# Net spin moment per atom, density of states near the Fermi level and work function for a set of films that contain iron

Calculations with r2SCAN in VASP gave the net spin moment per atom, density of states near the Fermi level and work function of 13 films that contain iron, which are listed in the table. The crystal structures had been relaxed with PBEsol before these calculations.

\begin{tabular}{lrrrrr}
\hline
crystal & crystal structure & film & net moment per atom (μB) & DOS within 0.2 eV of the Fermi level (states/eV per atom) & work function (eV) \\
\hline
FeNi3(100) & Pmmn & 6.0 Å & 1.29 & 0.9 & 5.1 \\
FeNi2Pd2Pt(100) & C2 & 4.3 Å & 0.97 & 0.8 & 5.0 \\
Fe3Pt(111) & Cu3Au type & 8.5 Å & 2.32 & 1.1 & 5.0 \\
Fe2Co(001) & Fmmm & 5.9 Å & 2.48 & 0.6 & 4.9 \\
FeRh(110) & CsCl type & 8.4 Å & 2.17 & 0.6 & 4.8 \\
FeCo2Si(110) & Heusler & 3.9 Å & 1.47 & 0.7 & 4.6 \\
Fe2Ni5(100) & C2/m & 5.0 Å & 1.41 & 1.0 & 4.6 \\
Fe3Ni2(0001) & R-3m & 4.0 Å & 2.05 & 0.9 & 4.5 \\
MgFeRh2(110) & – & 8 Å, Mg at the surface & 1.21 & 0.4 & 4.2 \\
FeBi2(101) & I4/mcm & 10.9 Å & 0.89 & 0.6 & 4.0 \\
FeNi(100) & Pmmn & 3.8 Å & 1.90 & 0.8 & 3.9 \\
MnFeNi2(001) & – & 8 Å, Mn at the surface & 2.04 & 0.6 & 3.9 \\
MnFeCo(100) & I4mm & 7.0 Å & 2.69 & 0.7 & 3.8 \\
\hline
\end{tabular}

- At the two ends of the range of net spin moment per atom stood MnFeCo(100) with 2.69 μB and FeBi2(101) with 0.89 μB.
- No clear connection between the work function and the net spin moment per atom appeared in these data.
- Of the crystals in the table, 3 contain cobalt. Their mean net spin moment per atom was 2.21 μB, against 1.62 μB for the others.